## Films with (110) faces compared by maximum atomic spin moment and surface energy

For 9 films with (110) faces the table gives maximum atomic spin moment and surface energy, each value calculated at the PBEsol level with FLEUR.

```
crystal       crystal structure    film  max. spin moment of an atom (μB)  surface energy (J/m²)
GdAg(110)             CsCl type   7.7 Å                             7.010                    1.0
CoNi(110)                P4/mmm   3.4 Å                             1.880                    2.7
GdN(110)              rock salt  10.4 Å                             6.919                    1.9
Co(110)                     fcc  11.0 Å                             1.863                    2.9
GaFe3(110)                Fm-3m   8.0 Å                             2.501                    2.3
Fe(110)                     bcc  13.8 Å                             2.488                    2.9
Mn2CoAu(110)             P4/mmm   4.2 Å                             3.468                    1.9
Ni(110)                     fcc   9.8 Å                             0.780                    2.7
GdZn(110)             CsCl type   5.0 Å                             7.146                    1.1
```

If you sort by maximum atomic spin moment, the surface energies tend to drop as you go, so a larger maximum atomic spin moment mostly goes with a lower surface energy. The tendency does not hold for every pair. Fe(110) has the larger maximum atomic spin moment (2.488 μB against 0.780 μB for Ni(110)), yet its surface energy of 2.9 J/m² is higher than that of Ni(110), at 2.7 J/m². With maximum atomic spin moments of 7.010 μB and 6.919 μB, GdAg(110) and GdN(110) are practically level, while their surface energies, 1.0 J/m² and 1.9 J/m², differ clearly. Of the crystals here, 3 contain gadolinium. Their mean surface energy is 1.3 J/m², against 2.6 J/m² for the others.